## Calculated formation energy, bulk modulus, Young's modulus and band gap of crystals of space group Cmcm that contain oxygen

The following table summarises the formation energy, bulk modulus, Young's modulus and band gap obtained so far for 16 crystals of space group Cmcm that contain oxygen. Every value comes from a calculation with PBEsol, run in the unnamed code.

```json
[
  {"crystal": "CaSeO4", "formation energy (eV/atom)": -1.7257, "bulk modulus (GPa)": 58, "Young's modulus (GPa)": 70.5, "band gap (eV)": 3.72},
  {"crystal": "Al2SnO5", "formation energy (eV/atom)": -2.5021, "bulk modulus (GPa)": 176, "Young's modulus (GPa)": 211.2, "band gap (eV)": 3.27},
  {"crystal": "MgSeO4", "formation energy (eV/atom)": -1.4840, "bulk modulus (GPa)": 63, "Young's modulus (GPa)": 103.5, "band gap (eV)": 3.12},
  {"crystal": "K2CrO4", "formation energy (eV/atom)": -2.0438, "bulk modulus (GPa)": 30, "Young's modulus (GPa)": 34.0, "band gap (eV)": 3.10},
  {"crystal": "TiAl2O5", "formation energy (eV/atom)": -3.0897, "bulk modulus (GPa)": 194, "Young's modulus (GPa)": 254.2, "band gap (eV)": 3.02},
  {"crystal": "SrBiIO2", "formation energy (eV/atom)": -1.9524, "bulk modulus (GPa)": 41, "Young's modulus (GPa)": 58.1, "band gap (eV)": 2.78},
  {"crystal": "BaSr2O3", "formation energy (eV/atom)": -2.6691, "bulk modulus (GPa)": 83, "Young's modulus (GPa)": 103.0, "band gap (eV)": 2.70},
  {"crystal": "Li2CrO4", "formation energy (eV/atom)": -2.0454, "bulk modulus (GPa)": 55, "Young's modulus (GPa)": 69.1, "band gap (eV)": 2.47},
  {"crystal": "BaMgSO", "formation energy (eV/atom)": -2.2682, "bulk modulus (GPa)": 60, "Young's modulus (GPa)": 88.2, "band gap (eV)": 2.41},
  {"crystal": "SrZnSO", "formation energy (eV/atom)": -1.8460, "bulk modulus (GPa)": 74, "Young's modulus (GPa)": 103.9, "band gap (eV)": 2.31},
  {"crystal": "BaZnO2", "formation energy (eV/atom)": -2.0978, "bulk modulus (GPa)": 101, "Young's modulus (GPa)": 123.3, "band gap (eV)": 2.28},
  {"crystal": "BaZnSO", "formation energy (eV/atom)": -1.8697, "bulk modulus (GPa)": 68, "Young's modulus (GPa)": 98.0, "band gap (eV)": 2.14},
  {"crystal": "Cs2PbO3", "formation energy (eV/atom)": -1.2635, "bulk modulus (GPa)": 41, "Young's modulus (GPa)": 28.1, "band gap (eV)": 1.60},
  {"crystal": "MgVO3", "formation energy (eV/atom)": -2.5710, "bulk modulus (GPa)": 116, "Young's modulus (GPa)": 94.4, "band gap (eV)": 0.90},
  {"crystal": "SrCuSeO", "formation energy (eV/atom)": -1.2948, "bulk modulus (GPa)": 51, "Young's modulus (GPa)": 56.7, "band gap (eV)": 0.00},
  {"crystal": "Ti2AlO5", "formation energy (eV/atom)": -3.0583, "bulk modulus (GPa)": 190, "Young's modulus (GPa)": 212.2, "band gap (eV)": 0.00}
]
```

The highest Young's modulus in the table belongs to TiAl2O5 (254.2 GPa), and the lowest to Cs2PbO3 (28.1 GPa). As the Young's modulus becomes higher, the bulk modulus generally becomes higher as well, though a few crystals may depart from this pattern. Against this trend, MgSeO4 combines a higher Young's modulus than MgVO3 (103.5 GPa versus 94.4 GPa) with a bulk modulus that is lower (63 GPa versus 116 GPa). If we group together the 3 crystals that contain aluminium, their mean Young's modulus comes to 225.9 GPa, while the other crystals average 79.3 GPa.